For 6 crystals that contain vanadium, the band gap on the k-point mesh and net spin moment per atom were computed at the r2SCAN level with VASP 6.6.1. The values are given in the table. The geometries were taken from an earlier relaxation with PBE+U. Zero stands for any gap under 0.1 eV. The mean atomic mass was not a result of the calculations but followed from the chemical formula.

```
crystal,gap on the k-point mesh (eV),mean atomic mass (u),net moment per atom (μB)
V3MnF14 (C2/m),0.00,26.3,0.2
Sr3V2AlO9 (Cm),0.00,35.7,0.1
CsRb3V2F12 (P-4m2),0.81,40.0,0.1
BaNb5VO16 (Amm2),0.89,39.5,0.0
NaVSiO5 (C2/c),1.58,22.8,0.0
BaV2Zn2O8 (P-3m1),3.61,38.3,0.0
```

The data showed a general tendency for the band gap on the k-point mesh to be smaller where the net spin moment per atom was larger.